### Calculated mean nearest-neighbour distance and density of crystals that contain platinum

The values in the table were not taken from experiment but calculated with LDA in SIESTA: they gave the mean nearest-neighbour distance and density of 9 crystals that contain platinum. Only the mean atomic mass was independent of the calculations, being fixed by the formula of each crystal.

<table>
<tr><th>crystal</th><th>structure</th><th>mean nearest-neighbour distance (Å)</th><th>mean atomic mass (u)</th><th>density (g/cm³)</th></tr>
<tr><td>AgPt3</td><td>Cu3Au type</td><td>2.7674</td><td>173.3</td><td>19.200</td></tr>
<tr><td>ZrPt3</td><td>Cu3Au type</td><td>2.8094</td><td>169.1</td><td>17.911</td></tr>
<tr><td>Pd3Pt2</td><td>C2/m</td><td>2.7165</td><td>141.9</td><td>16.419</td></tr>
<tr><td>Pt2Si</td><td>antifluorite</td><td>2.4449</td><td>139.4</td><td>15.433</td></tr>
<tr><td>AgPtRu2</td><td>P3m1</td><td>2.6413</td><td>126.3</td><td>14.687</td></tr>
<tr><td>Ag3Pt</td><td>Pmmm</td><td>2.7778</td><td>129.7</td><td>13.725</td></tr>
<tr><td>PtS</td><td>P4_2/mmc</td><td>2.2972</td><td>113.6</td><td>10.463</td></tr>
<tr><td>Pt2TeSe3</td><td>P2/m</td><td>2.5552</td><td>125.8</td><td>9.906</td></tr>
<tr><td>Al8Cu2PtRu</td><td>C222</td><td>2.5222</td><td>53.3</td><td>5.958</td></tr>
</table>

Of all entries, ZrPt3 had the largest mean nearest-neighbour distance (2.8094 Å) and PtS the smallest mean nearest-neighbour distance (2.2972 Å). The table showed a tendency for the mean atomic mass to be higher in crystals whose mean nearest-neighbour distance was larger. This did not hold for AgPtRu2 and Pt2Si. Although the mean nearest-neighbour distance was larger for AgPtRu2 (2.6413 Å) than for Pt2Si (2.4449 Å), the mean atomic mass of AgPtRu2 (126.3 u) was lower than that of Pt2Si (139.4 u).